**Crystals of three elements, Young's modulus and elastic constant C33**

For 17 crystals of three elements I ran PET-MAD-S 1.6 calculations in UPET to get the Young's modulus and elastic constant C33. The values are in the table. The mean atomic mass is not a result of the calculations. It follows from the formula.

| crystal | structure | Young's modulus (GPa) | mean atomic mass (u) | C33 (GPa) |
|---|---|---|---|---|
| Zn2SeS | P3m1 | 83 | 60.4 | 129.3 |
| Cd2HgS3 | P3m1 | 37 | 86.9 | 85.9 |
| Hf3C2N | I4/mmm | 409 | 95.6 | 516.7 |
| WMo2N3 | P-3m1 | 445 | 69.6 | 580.4 |
| Na4LiBr5 | I4/mmm | 35 | 49.8 | 48.5 |
| MgHgS2 | P-4m2 | 45 | 72.3 | 63.8 |
| Ga5Sb4As | I-4m2 | 80 | 91.1 | 81.6 |
| LiZrPb2 | P4/nmm | 90 | 128.1 | 64.5 |
| Al2SbP | P4/mmm | 107 | 51.7 | 161.8 |
| LiInTe2 | P3m1 | 24 | 94.2 | 38.4 |
| HgPbBi2 | P3m1 | 19 | 206.4 | 47.9 |
| Sc2BN3 | I4/mmm | 212 | 23.8 | 436.8 |
| Cd2SeS | R-3m | 85 | 84.0 | 115.5 |
| ZnPtSn2 | P-3m1 | 70 | 124.5 | 167.8 |
| GaAlP2 | P3m1 | 122 | 39.7 | 178.7 |
| MgHgS2 | P4/mmm | 86 | 72.3 | 111.0 |
| Ti3AlB2 | P6_3/mmc | 174 | 32.0 | 180.1 |

As a rough rule, a higher Young's modulus comes with a higher elastic constant C33 in these crystals. Compare LiZrPb2 and ZnPtSn2. The Young's modulus of LiZrPb2 is higher (90 GPa against 70 GPa), and still its elastic constant C33 is lower (64.5 GPa against 167.8 GPa). The elastic constant C33 runs from 38.4 GPa for LiInTe2 up to 580.4 GPa for WMo2N3. Taking only the 3 crystals that contain nitrogen, I get a mean elastic constant C33 of 511.3 GPa. The others give 105.3 GPa.